**The density and volume per atom of crystals of four elements**

For 12 crystals of four elements, the table gives the density and volume per atom as calculated with MACE-MPA-0+D3(BJ). The calculations were run in MACE. The mean atomic mass in the table is not a result of the calculations. It follows directly from the chemical formula.

| crystal | structure | mean atomic mass (u) | density (g/cm³) | volume per atom (Å³) |
|---|---|---|---|---|
| BaP2H4O4 | Ccce | 24.3 | 2.946 | 13.70 |
| Sr2TiMnO6 | Fm-3m | 37.4 | 5.354 | 11.60 |
| HfTi2GeO8 | Pmm2 | 39.6 | 5.661 | 11.61 |
| Zr2HfTiO8 | Amm2 | 44.7 | 6.709 | 11.07 |
| NaNbSb2O6 | P4mm | 45.5 | 5.203 | 14.53 |
| SrZr2PbO6 | P4mm | 57.3 | 6.447 | 14.76 |
| La2C2SO | Cm | 58.3 | 4.755 | 20.37 |
| In2BAs2P | I-4m2 | 70.2 | 5.194 | 22.45 |
| Y4MgZnSe8 | F-43m | 76.9 | 4.710 | 27.12 |
| Hf3SnSe2S6 | C2/m | 83.7 | 6.159 | 22.57 |
| Ga2In4Sb3P3 | Cm | 88.1 | 5.265 | 27.78 |
| LiInI2Br2 | P2/m | 89.2 | 4.887 | 30.32 |

Looking at the volume per atom column, LiInI2Br2 comes out on top with 30.32 Å³ and Zr2HfTiO8 at the bottom with 11.07 Å³. As a general tendency, the mean atomic mass and the volume per atom rise together: crystals whose mean atomic mass is higher usually have a larger volume per atom. This does not hold for Zr2HfTiO8 and BaP2H4O4. Although Zr2HfTiO8 has the higher mean atomic mass of the two (44.7 u against 24.3 u), its volume per atom is smaller, at 11.07 Å³ against 13.70 Å³. If only the 7 crystals that contain oxygen are considered, the mean volume per atom is 13.95 Å³. The remaining crystals give a mean of 26.05 Å³.